## Electronic permittivity and minimum optical phonon frequency of crystals of space group I4mm, calculated values

I calculated the electronic permittivity and minimum optical phonon frequency of 14 crystals of space group I4mm with PBEsol in VASP. The results are in the table.

| crystal | electronic relative permittivity | min. optical phonon at Γ (cm⁻¹) |
|---|---|---|
| SrLaAlO4 | 4.356 | 119.8 |
| KNa2CuO2 | 3.378 | 92.7 |
| WSnO5 | 3.630 | −156.5 |
| SrLaInO4 | 4.536 | −101.9 |
| TaSbO5 | 3.559 | −149.7 |
| Mg2HfTiO6 | 3.974 | −169.1 |
| KNa2AgO2 | 3.481 | 84.0 |
| RbLaTiO4 | 4.196 | −61.6 |
| RbScTiO4 | 4.461 | −243.8 |
| RbYTiO4 | 4.087 | −131.2 |
| BaTiPbO4 | 6.608 | −104.5 |
| BaCaTiO4 | 5.238 | −100.8 |
| BaSrTi2O6 | 6.249 | −67.8 |
| SrLaGaO4 | 4.492 | 91.5 |

The minimum optical phonon frequency is highest for SrLaAlO4 (119.8 cm⁻¹) and lowest for RbScTiO4 (−243.8 cm⁻¹). Across these crystals, the electronic permittivity says little about the minimum optical phonon frequency.

The mean minimum optical phonon frequency is −125.5 cm⁻¹ for the 7 crystals that contain titanium and −2.9 cm⁻¹ for the remainder. RbScTiO4 and SrLaGaO4 have nearly the same electronic permittivity (4.461 and 4.492) but clearly different minimum optical phonon frequencies (−243.8 cm⁻¹ and 91.5 cm⁻¹). Read any negative phonon frequency in the table as imaginary. An imaginary frequency means the structure is not stable in this form.